Here are the degree of spin polarisation near the Fermi level and mean nearest-neighbour distance of 10 crystals of space group I4/mmm. None of these values is taken from experiment: each comes from my own PBEsol calculation in GPAW 26.7.0.

<table>
<tr><th>crystal</th><th>degree of spin polarisation (%)</th><th>mean nearest-neighbour distance (Å)</th></tr>
<tr><td>LuFe2B2C</td><td>59.8</td><td>1.847</td></tr>
<tr><td>V2SeO2</td><td>50.1</td><td>2.166</td></tr>
<tr><td>K2CoF4</td><td>100.0</td><td>2.184</td></tr>
<tr><td>Ca2FeCl2O2</td><td>63.1</td><td>2.294</td></tr>
<tr><td>CoNi3</td><td>74.4</td><td>2.446</td></tr>
<tr><td>MnCo5Ni2</td><td>19.6</td><td>2.459</td></tr>
<tr><td>MnCo5Pd2</td><td>43.8</td><td>2.555</td></tr>
<tr><td>MnCo5Pt2</td><td>23.9</td><td>2.561</td></tr>
<tr><td>VAl2</td><td>24.4</td><td>2.626</td></tr>
<tr><td>Ba2CuI2Cl4</td><td>3.4</td><td>2.643</td></tr>
</table>

The degree of spin polarisation near the Fermi level is highest for K2CoF4, with 100.0 %, and lowest for Ba2CuI2Cl4, with 3.4 %. The mean nearest-neighbour distance and the degree of spin polarisation near the Fermi level tend to move in opposite directions: where the mean nearest-neighbour distance is larger, the degree of spin polarisation near the Fermi level is mostly lower. One counterexample is CoNi3 compared with V2SeO2. Its mean nearest-neighbour distance is larger (2.446 Å versus 2.166 Å), while its degree of spin polarisation near the Fermi level is higher (74.4 % versus 50.1 %). A further exception is K2CoF4 against LuFe2B2C: K2CoF4 has the larger mean nearest-neighbour distance (2.184 Å versus 1.847 Å), but its degree of spin polarisation near the Fermi level is higher, at 100.0 % compared with 59.8 %. Although V2SeO2 and K2CoF4 have nearly equal mean nearest-neighbour distances, 2.166 Å and 2.184 Å, their degrees of spin polarisation near the Fermi level of 50.1 % and 100.0 % are clearly different. When I follow one element down its group, the degree of spin polarisation near the Fermi level does not move consistently up or down: MnCo5Ni2 19.6 %, MnCo5Pd2 43.8 %, MnCo5Pt2 23.9 %.

I cannot tell from these calculations whether every crystal here can actually be made. Some of them are known only on paper.